For 8 crystals that contain thorium, the minimum direct gap and maximum zone-centre phonon frequency without LO shift were calculated in VASP with r2SCAN, and the table collects the results.

<table>
<tr><th>crystal</th><th>structure</th><th>minimum direct gap (eV)</th><th>max. phonon at Γ, no LO shift (cm⁻¹)</th></tr>
<tr><td>ThTe2</td><td>Pnma</td><td>0.412</td><td>151.7</td></tr>
<tr><td>ThNiSn</td><td>half-Heusler</td><td>0.523</td><td>153.1</td></tr>
<tr><td>ThPdSn</td><td>half-Heusler</td><td>0.677</td><td>137.7</td></tr>
<tr><td>ThPtSn</td><td>half-Heusler</td><td>0.879</td><td>142.2</td></tr>
<tr><td>ThSe2</td><td>Pnma</td><td>1.035</td><td>201.2</td></tr>
<tr><td>ThKCuS3</td><td>Cmcm</td><td>2.292</td><td>334.4</td></tr>
<tr><td>ThTi2O6</td><td>C2/m</td><td>3.707</td><td>762.6</td></tr>
<tr><td>ThO2</td><td>fluorite</td><td>4.997</td><td>451.8</td></tr>
</table>

A higher maximum zone-centre phonon frequency without LO shift tended to go with a larger minimum direct gap. A counterexample was ThTe2 compared with ThPdSn. Its maximum zone-centre phonon frequency without LO shift of 151.7 cm⁻¹ exceeded the 137.7 cm⁻¹ of ThPdSn, but its minimum direct gap of 0.412 eV was smaller than the 0.677 eV of ThPdSn.